### Distance to the site's neighbours and change in volume per atom of tantalum-doped crystals

Below are 12 tantalum-doped crystals. For each one the table gives the distance to the site's neighbours and change in volume per atom, as calculated with EAM in LAMMPS.

```
crystal	crystal structure	defect	mean distance to neighbours (Å)	change in volume (%)
WMo2	I4/mmm	Ta-doped, cell of 27 atoms	2.74	0.416
Mo	bcc	Ta-doped, cell of 32 atoms	2.73	0.355
W	Pm-3n	Ta-doped, cell of 32 atoms	2.85	0.076
Ti	fcc	Ta-doped, cell of 27 atoms	2.93	-0.118
WMo	C2/m	Ta-doped, cell of 24 atoms	2.74	0.386
W3Mo4	R3m	Ta-doped, cell of 28 atoms	2.74	0.303
Ni	fcc	Ta-doped, cell of 27 atoms	2.53	1.503
Zr2Ni	I4/mcm	Ta-doped, cell of 24 atoms	3.09	-0.969
W7Mo	C2/m	Ta-doped, cell of 24 atoms	2.75	0.421
Cu	fcc	Ta-doped, cell of 27 atoms	2.59	1.066
W2Mo	I4/mmm	Ta-doped, cell of 27 atoms	2.75	0.353
TiAg	P4/nmm	Ta-doped, cell of 32 atoms	2.91	-0.043
```

- The table spans distance to the site's neighbours values from 2.53 Å for Ta-doped Ni up to 3.09 Å for Ta-doped Zr2Ni.
- There is a general tendency for the distance to the site's neighbours to be smaller in crystals whose change in volume per atom is larger.
- Exceptions exist. For Ta-doped W7Mo, the change in volume per atom is 0.421 % and the distance to the site's neighbours 2.75 Å, for Ta-doped Mo they are 0.355 % and 2.73 Å, so the change in volume per atom of Ta-doped W7Mo is larger while its distance to the site's neighbours is larger.